# Lattice parameter a and density of states near the Fermi level for a set of crystals of space group Pm-3m that contain nitrogen

The table below lists the lattice parameter a and density of states near the Fermi level of 13 crystals of space group Pm-3m that contain nitrogen, as calculated with PBE in Quantum ESPRESSO.

```
crystal  a (Å)  DOS within 0.2 eV of the Fermi level (states/eV per atom)
ZnRu3N   4.005                                                      0.962
ZnCo3N   3.740                                                      0.899
CdIr3N   4.143                                                      0.840
Ca3GeN   4.817                                                      0.757
La3InN   5.143                                                      0.515
Nb4CN3   4.434                                                      0.477
ZnCd3N   4.628                                                      0.469
Zr3TiN4  4.532                                                      0.403
ScTi3N4  4.307                                                      0.388
Ti3AlN4  4.221                                                      0.385
Ti4C3N   4.309                                                      0.226
Y3TiN4   4.759                                                      0.218
TiAl3N4  4.139                                                      0.178
```

Among the crystals listed, La3InN has the largest lattice parameter a, at 5.143 Å, and ZnCo3N the smallest, at 3.740 Å. The values of the lattice parameter a and of the density of states near the Fermi level appear largely unrelated in the present selection.